Point defects in crystals that contain cobalt, computed maximum atomic spin moment and density of states near the Fermi level

Below are the maximum atomic spin moment and density of states near the Fermi level of 11 point defects in crystals that contain cobalt, each obtained from a PBE calculation in SIESTA 5.4.2. Geometries come from an earlier relaxation with PBEsol.

```
crystal     crystal structure                                                                             defect  max. spin moment of an atom (μB)  DOS within 0.4 eV of the Fermi level (states/eV per atom)
Al4CoNiPt2               Amm2                                    25% Cu, +1.5% biaxial strain in the (001) plane                              0.43                                                      0.444
BaCoO3               P6_3/mmc                                                       Co vacancy, cell of 29 atoms                              1.33                                                      0.457
FeCoNiPt                 Pmmm                                                                             25% Cu                              2.98                                                      0.738
Co9Pd5                   P3m1                                                                           11.1% Fe                              2.73                                                      1.025
CoRuSi                  P-62m                                                         Sb-doped, cell of 27 atoms                              1.36                                                      1.069
Co                        fcc                                                                           12.5% Ni                              1.65                                                      1.077
Co23B6                  Fm-3m                                                         Ni-doped, cell of 29 atoms                              1.89                                                      1.091
CoNiPtRu                 P4mm                                                                           12.5% Cu                              1.15                                                      1.301
TaNbCo4                 F-43m                                                Co-on-Ta antisite, cell of 24 atoms                              1.14                                                      1.423
TaCo2                    R-3m  Co vacancy (site 2 of 2), +1% biaxial strain in the (111) plane, cell of 23 atoms                              0.02                                                      1.427
TaNb3Co8                  R3m                                                                           12.5% Fe                              1.37                                                      1.438
```

Across these crystals, the maximum atomic spin moment does not follow the density of states near the Fermi level in any clear way. The Co vacancy in TaCo2 (1.427 states/eV per atom) and TaNb3Co8 with 12.5% Fe (1.438 states/eV per atom) match in density of states near the Fermi level. Their maximum atomic spin moment differs: 0.02 μB for the Co vacancy in TaCo2, 1.37 μB for TaNb3Co8 with 12.5% Fe. For FeCoNiPt with 25% Cu the maximum atomic spin moment is 2.98 μB, the largest maximum atomic spin moment listed. For the Co vacancy in TaCo2 it is 0.02 μB, the smallest maximum atomic spin moment listed.